**Calculated change in volume per atom and distance to the site's neighbours of point defects in crystals that contain oxygen**

The following table summarises calculated change in volume per atom and distance to the site's neighbours for 15 point defects in crystals that contain oxygen, obtained with PBE in GPAW.

| crystal | crystal structure | defect | change in volume (%) | mean distance to neighbours (Å) |
|---|---|---|---|---|
| SrCuO2 | Cmcm | 25% P | 13.1 | 2.215 |
| ZrHf2TiO8 | Pmm2 | 12.5% N | 1.4 | 2.124 |
| Zn3CdO4 | P3m1 | 6.25% N | −0.2 | 1.973 |
| AlAuO2 | P6_3/mmc | Cd-doped, cell of 32 atoms | 3.6 | 2.182 |
| Sr2TiSnO6 | I4/m | Nb-doped, cell of 40 atoms | 1.8 | 1.994 |
| HfO2 | rutile | 12.5% F | 2.3 | 2.303 |
| SiGeO4 | C2 | Cl-doped, cell of 36 atoms | 4.3 | 2.250 |
| BiFeO3 | R3c | Sn-doped, cell of 30 atoms | 2.9 | 2.096 |
| Sb2AsPO10 | C2 | Bi-doped, cell of 28 atoms | 2.7 | 2.128 |
| Ba2ZrSnO6 | P4/mmm | Sb-doped, cell of 40 atoms | 1.0 | 2.080 |
| Ca3ZnCu2O6 | P2/m | 16.7% N | 9.2 | 1.764 |
| MgSiO3 | Imm2 | 25% Al | 2.7 | 1.906 |
| ScAlMgO4 | R3m | Sn-doped, +0.5% biaxial strain in the (0001) plane, cell of 28 atoms | 2.9 | 2.093 |
| ZrO2 | Ccce | F-doped, −3.6% biaxial strain in the (110) plane, cell of 24 atoms | 0.8 | 2.420 |
| Ba2TiSnO6 | Fm-3m | Ta-doped, cell of 40 atoms | 0.0 | 2.031 |

Neither a rising nor a falling tendency of the distance to the site's neighbours with the change in volume per atom can be made out in these data. The two ends of the range in distance to the site's neighbours are marked by F-doped ZrO2, with 2.420 Å, and by Ca3ZnCu2O6 with 16.7% N, with 1.764 Å.